## Computed values for crystals of three elements: longitudinal speed of sound, shear modulus and band gap

The table lists the longitudinal speed of sound, shear modulus and band gap of 8 crystals of three elements, calculated with vdW-DF-C09 in SIESTA.

| crystal | structure | longitudinal speed of sound (km/s) | shear modulus (GPa) | band gap (eV) |
|---|---|---|---|---|
| YGaO3 | cubic perovskite | 7.4 | 109.8 | 2.731 |
| BaTaO3 | cubic perovskite | 6.1 | 100.0 | 0.000 |
| YHfNi4 | F-43m | 5.2 | 75.6 | 0.000 |
| GaAlAs2 | R3m | 5.3 | 40.0 | 0.821 |
| In2PN | P-4m2 | 4.8 | 32.8 | 0.000 |
| Cs2ClF | P4/mbm | 3.0 | 12.2 | 5.163 |
| Cs2BrF | P4/mbm | 2.7 | 10.2 | 4.365 |
| Li2SiTe3 | Imm2 | 3.2 | 9.8 | 0.161 |

With 109.8 GPa, the shear modulus of YGaO3 is the highest in the table. The shear modulus of Li2SiTe3, 9.8 GPa, is the lowest. Crystals with a higher shear modulus tend to have a higher longitudinal speed of sound as well, though not without exception. An exception can be seen in YHfNi4 and GaAlAs2. With a shear modulus of 75.6 GPa against 40.0 GPa, YHfNi4 has the higher shear modulus, and still its longitudinal speed of sound is lower: 5.2 km/s against 5.3 km/s for GaAlAs2.